**Elastic constant C13, Young's modulus and maximum zone-centre phonon frequency without LO shift calculated for crystals of space group P-3m1**

We calculated the elastic constant C13, Young's modulus and maximum zone-centre phonon frequency without LO shift of 17 crystals of space group P-3m1 with MACE-MPA-0+D3(BJ) in MACE 0.3.16. The results are collected in the table.

| crystal | C13 (GPa) | Young's modulus (GPa) | max. phonon at Γ, no LO shift (cm⁻¹) |
|---|---|---|---|
| Bi4Sb2Se3 | 32 | 42.13 | 144.6 |
| SrCa2Te3 | 26 | 63.45 | 211.5 |
| GeSn4Se10 | 11 | 38.23 | 226.2 |
| Bi4P2Se3 | 36 | 41.54 | 232.1 |
| Ga2TeSe | 15 | 47.97 | 271.9 |
| Zr2SeS3 | 12 | 57.60 | 315.5 |
| SiSn4Se10 | 9 | 41.37 | 337.0 |
| Sr3SeO2 | 46 | 85.59 | 361.1 |
| Mg2Ga2Te2S3 | 14 | 45.85 | 423.4 |
| MoSeS | 21 | 94.33 | 424.7 |
| Rb2LiFeF6 | 4 | 29.68 | 562.5 |
| In2CdSnO6 | 125 | 88.07 | 571.1 |
| AlInCu2O4 | 96 | 115.30 | 732.5 |
| Al2CdSnO6 | 105 | 132.99 | 803.4 |
| ZnAl2SnO6 | 77 | 161.32 | 806.3 |
| HfZnAl2O6 | 63 | 179.96 | 831.9 |
| Sr3ZrTi2O9 | 108 | 251.89 | 842.9 |

In this set, Rb2LiFeF6 has the lowest Young's modulus, 29.68 GPa, and Sr3ZrTi2O9 the highest, 251.89 GPa. Crystals with a higher elastic constant C13 mostly have a higher Young's modulus as well. The tendency fails for In2CdSnO6 and HfZnAl2O6. Although In2CdSnO6 has the higher elastic constant C13, 125 GPa against 63 GPa, its Young's modulus of 88.07 GPa is lower than the 179.96 GPa of HfZnAl2O6.